**Point defects in crystals that contain zirconium and their calculated maximum shift of a host atom and density of states near the Fermi level**

The following values are calculated, not measured: maximum shift of a host atom and density of states near the Fermi level for 13 point defects in crystals that contain zirconium, obtained with PBE in the unnamed code.

```
crystal    crystal structure                                                                   defect  max. shift of a host atom (Å)  DOS within 0.4 eV of the Fermi level (states/eV per atom)
LiZrNbCu                Pmm2  Nb-on-Li antisite (next to 2 Cu, 2 Li, 6 Nb and 1 Zr), cell of 32 atoms                            0.3                                                      0.858
ZrTi2N3               I4/mmm                                      Ti-on-Zr antisite, cell of 30 atoms                            0.1                                                      0.427
ZrBe5                 P6/mmm                                         B interstitial, cell of 55 atoms                            0.7                                                      0.265
Zr2Ni                 I4/mcm                                         C interstitial, cell of 25 atoms                            0.4                                                      1.109
ZrNiRuSi2              I-4m2                                             Ni vacancy, cell of 24 atoms                            0.2                                                      0.564
ZrTiSi2               Pmn2_1                                      Ti-on-Zr antisite, cell of 32 atoms                            0.1                                                      0.398
Zr2Al                 I4/mcm                                         N interstitial, cell of 25 atoms                            0.1                                                      0.963
Zr5CuSn3            P6_3/mcm                                        Cu interstitial, cell of 37 atoms                            1.1                                                      0.714
ZrHf3N4                 Imm2                                         C interstitial, cell of 41 atoms                            1.5                                                      0.247
Zr3CN                    R3c                                        C-on-N antisite, cell of 30 atoms                            0.0                                                      0.624
Zr6CN3                    R3                                N vacancy (site 1 of 3), cell of 29 atoms                            0.1                                                      0.617
ZrSnTe4                    –              Te vacancy (next to 2 Sn and 1 Zr), sheet, cell of 35 atoms                            0.5                                                      0.401
ZrCo2Si2                Fmmm      Si vacancy, −1% biaxial strain in the (110) plane, cell of 24 atoms                            0.2                                                      0.727
```

Within this table, knowing the density of states near the Fermi level of a crystal tells one little about its maximum shift of a host atom. The density of states near the Fermi level ranges from 0.247 states/eV per atom for the C interstitial in ZrHf3N4 to 1.109 states/eV per atom for the C interstitial in Zr2Ni.